## Calculated bulk modulus, Young's modulus and elastic constant C11 of crystals that contain niobium

We consider 14 crystals that contain niobium. Their bulk modulus, Young's modulus and elastic constant C11, given in the table, are results of MACE-MPA-0+D3(BJ) calculations carried out in MACE 0.3.16.

| crystal | structure | bulk modulus (GPa) | Young's modulus (GPa) | C11 (GPa) |
|---|---|---|---|---|
| NbN | I4_1md | 398.8 | 467.60 | 702.4 |
| NbAlSi2O8 | I-4m2 | 242.6 | 94.89 | 308.1 |
| YNbSi2O8 | I-4m2 | 195.4 | 208.49 | 348.8 |
| TaNbAg2O6 | R-3 | 180.3 | 183.46 | 288.7 |
| Li2TaNbO6 | R-3 | 146.9 | 237.51 | 275.2 |
| Li2NbVO6 | R-3 | 146.2 | 221.72 | 272.0 |
| NbAlC2 | P6_3mc | 135.6 | 117.70 | 199.8 |
| Ba2YNbO6 | P4/mmm | 131.9 | 189.15 | 233.1 |
| LiNbO3 | R3c | 103.2 | 133.06 | 185.8 |
| NbTlC2 | P6_3mc | 73.5 | 61.26 | 122.4 |
| NbCu3Te3Se | R3m | 33.4 | 56.71 | 70.3 |
| NbAu3Te3Se | R3m | 31.9 | 38.32 | 53.0 |
| NbAu3Se4 | P-43m | 30.1 | 29.71 | 56.4 |
| NbAg3Te3Se | R3m | 26.2 | 31.40 | 43.5 |

The bulk modulus is highest for NbN, which reaches 398.8 GPa, and lowest for NbAg3Te3Se, which has 26.2 GPa. A higher bulk modulus is generally accompanied by a higher elastic constant C11 in this table. One exception is NbAlSi2O8. Its bulk modulus of 242.6 GPa exceeds the 195.4 GPa of YNbSi2O8, while its elastic constant C11, at 308.1 GPa, is lower than that of YNbSi2O8, at 348.8 GPa.